This table reports calculated lattice parameter b and lattice parameter c for 11 crystals of space group P1 that contain chlorine. The calculations used PBE+D3(BJ) in GPAW.

| crystal | b (Å) | c (Å) |
|---|---|---|
| SbI3Cl7F | 7.1459 | 7.63 |
| TaNbBr5Cl3 | 6.9811 | 7.32 |
| ZrHfBr7Cl | 6.6232 | 7.81 |
| ZrBr3Cl | 6.6046 | 7.70 |
| YTaBr7Cl | 6.5476 | 7.78 |
| ZrHfBr3Cl5 | 6.4820 | 7.59 |
| Zr2Br3Cl5 | 6.4694 | 7.59 |
| HfTiBr5Cl3 | 6.3576 | 7.66 |
| SbI3Cl3F5 | 6.3372 | 8.21 |
| YTaBr3Cl5 | 6.3180 | 7.64 |
| HfTiBrCl7 | 6.3101 | 7.26 |

The lattice parameter c ranges from 7.26 Å for HfTiBrCl7 to 8.21 Å for SbI3Cl3F5. The table reveals no consistent connection between lattice parameter b and lattice parameter c.